Crystals that contain scandium: elastic constant C13, elastic constant C11, shear modulus and bulk modulus

The table lists the elastic constant C13, elastic constant C11, shear modulus and bulk modulus of 6 crystals that contain scandium. All values were calculated with HSE06 in VASP.

```
crystal,C13 (GPa),C11 (GPa),shear modulus (GPa),bulk modulus (GPa)
CuScO2 (R-3m),97.4,226,49,146.29
Sc2CuAgO4 (P-6m2),87.1,221,45,138.91
ScCuS2 (R-3m),52.2,90,14,68.18
ScCdPS (R3m),48.8,84,15,62.52
ScCuSe2 (R-3m),43.5,71,11,55.20
ScInS2 (R-3m),28.7,98,29,52.18
```

The highest shear modulus here is 49 GPa, for CuScO2. The lowest is 11 GPa, for ScCuSe2. Where the elastic constant C11 is higher, the shear modulus is mostly higher too. Compare ScCuS2 with ScCdPS. The elastic constant C11 of ScCuS2 is higher, at 90 GPa versus 84 GPa. Its shear modulus, at 14 GPa versus 15 GPa, is lower all the same. Averaged over the 3 crystals that contain sulfur, the shear modulus is 19 GPa. Averaged over all others, it is 35 GPa.